### The lattice parameter c, band gap, maximum zone-centre phonon frequency without LO shift and lattice parameter b of crystals of space group Cmc2_1 as calculated

Below are 8 crystals of space group Cmc2_1 with their lattice parameter c, band gap, maximum zone-centre phonon frequency without LO shift and lattice parameter b. All values are calculated, with r2SCAN+D3(BJ) in the unnamed code.

```
crystal    c (Å)  band gap (eV)  max. phonon at Γ, no LO shift (cm⁻¹)   b (Å)
In2Se3    6.6574           1.02                                   238  19.971
In2Te3    7.1588           0.49                                   191  21.680
GaInSeS2  6.2118           1.96                                   387  19.534
GaInO3    5.1400           2.25                                   725  14.709
GaInTe3   6.9620           0.83                                   231  21.865
GaInS3    6.1539           2.29                                   394  19.232
In2O3     5.3870           1.23                                   641  13.805
In2S3     6.3745           1.76                                   362  18.923
```

The maximum zone-centre phonon frequency without LO shift of GaInO3, 725 cm⁻¹, is the highest in the table, and that of In2Te3, 191 cm⁻¹, is the lowest. Sorted by maximum zone-centre phonon frequency without LO shift, the crystals stand in exactly the reverse order of that by lattice parameter c.